# Table of maximum atomic spin moment and maximum gap near the Fermi level for point defects in crystals that contain selenium

For 11 point defects in crystals that contain selenium, we calculated the maximum atomic spin moment and maximum gap near the Fermi level with PBE, using VASP 6.6.1, and collect the results in the following table.

| crystal | crystal structure | defect | max. spin moment of an atom (μB) | max. gap near the Fermi level (eV) |
|---|---|---|---|---|
| MgSeO4 | Cmcm | V-doped, cell of 36 atoms | 0.175 | 3.0 |
| Ga2SeS | – | Ga vacancy (next to 1 Ga, 2 S and 1 Se), sheet, cell of 35 atoms | 0.150 | 1.8 |
| Al2TeSe | – | Bi-doped, sheet, cell of 48 atoms | 0.215 | 1.3 |
| AlInHgSe2S2 | C2 | Hg vacancy, cell of 34 atoms | 0.301 | 1.2 |
| GaInSe2 | – | Ga vacancy, sheet, cell of 31 atoms | 0.039 | 1.2 |
| In2SeS | – | 11.1% Sb, sheet | 0.209 | 1.1 |
| GaInSeS | – | Zn-doped, sheet, cell of 36 atoms | 0.157 | 0.9 |
| Li4PbSe2I2 | P4/mmm | 12.5% S | 0.060 | 0.8 |
| Ge4Te3Se | – | 8.33% Sb, sheet | 0.081 | 0.7 |
| Mn2TeSe | Cm | Se vacancy, cell of 31 atoms | 4.252 | 0.6 |
| Al4Te2SeS | Pm | 6.25% Sn, +0.5% biaxial strain in the (100) plane | 0.204 | 0.5 |

No clear trend links the maximum gap near the Fermi level to the maximum atomic spin moment in this table. The maximum atomic spin moment ranges from 0.039 μB for the Ga vacancy in GaInSe2 to 4.252 μB for the Se vacancy in Mn2TeSe.